Listed here are 12 crystals that contain tantalum with their volume per atom, density and minimum optical phonon frequency. The values were calculated with SevenNet-0, using SevenNet.

| crystal | structure | volume per atom (Å³) | density (g/cm³) | min. optical phonon at Γ (cm⁻¹) |
|---|---|---|---|---|
| TaNbH2O6 | R3 | 9.2 | 6.7 | -1658.6 |
| Mg4Ta2Se9 | P-3c1 | 23.5 | 5.5 | 22.6 |
| LaTaPb2O6 | Amm2 | 18.5 | 7.5 | 35.1 |
| Ti2TaSiC2 | P-6m2 | 12.4 | 7.3 | 53.2 |
| BaSrTa2O6 | Amm2 | 14.0 | 8.1 | 54.8 |
| TaNb3W4Mo4 | Cm | 16.7 | 13.1 | 66.4 |
| LuScTa2O8 | Imm2 | 12.6 | 7.8 | 67.8 |
| Hf2TaVO8 | Cmm2 | 12.2 | 8.1 | 72.0 |
| TaNb3N4 | P-6m2 | 10.9 | 9.8 | 75.2 |
| Ta2CrC3 | Immm | 10.6 | 11.8 | 82.5 |
| TaCo6Mo | P4/mmm | 11.9 | 11.0 | 89.7 |
| TaNb5N6 | Imm2 | 11.1 | 9.1 | 112.2 |

As a rule, though not without exceptions, the crystals whose density is higher also have the higher minimum optical phonon frequency. Compared with TaNb5N6, TaNb3W4Mo4 has the higher density (13.1 g/cm³ against 9.1 g/cm³) and yet the lower minimum optical phonon frequency (66.4 cm⁻¹ against 112.2 cm⁻¹). Of the crystals listed, TaNb5N6 has the highest minimum optical phonon frequency, at 112.2 cm⁻¹, and TaNbH2O6 the lowest, at -1658.6 cm⁻¹.

Negative entries in the phonon table should be read as imaginary frequencies. Where one occurs, the structure is not stable in the form given. It should be borne in mind that calculations of this sort cannot establish whether all of these crystals can be made. Some exist only on paper.